## Calculated volume per atom, band gap and formation energy for crystals that contain lead

Let us work through a set of 9 crystals that contain lead. Their volume per atom, band gap and formation energy were calculated with SIESTA at the vdW-DF-cx level and are listed below.

| crystal | structure | volume per atom (Å³) | band gap (eV) | formation energy (eV/atom) |
|---|---|---|---|---|
| SrHf2PbO6 | P4/mmm | 13.989 | 3.15 | -3.207 |
| Mo3Sn2Pb2C3 | P3m1 | 19.291 | 0.00 | 0.480 |
| TiPbSb2 | R3m | 35.780 | 0.00 | 0.231 |
| ZrTiPb2O6 | P4mm | 13.571 | 2.51 | -2.647 |
| Ba2ZrPbO6 | P4/mmm | 15.389 | 1.08 | -2.764 |
| Pb2PH | P3m1 | 23.576 | 0.00 | 0.239 |
| PbZrO3 | Pnma | 14.158 | 2.68 | -2.720 |
| Si3Ge2PbC2 | P3m1 | 16.615 | 0.00 | 0.205 |
| Hg2Pb3Se5 | C2/m | 26.785 | 0.29 | -0.454 |

As a rule, a higher formation energy tends to come with a smaller band gap in this table, though not in every case. A departure from this is found for ZrTiPb2O6 and Ba2ZrPbO6. Although the formation energy of ZrTiPb2O6 is higher (-2.647 eV/atom versus -2.764 eV/atom), its band gap is larger (2.51 eV versus 1.08 eV).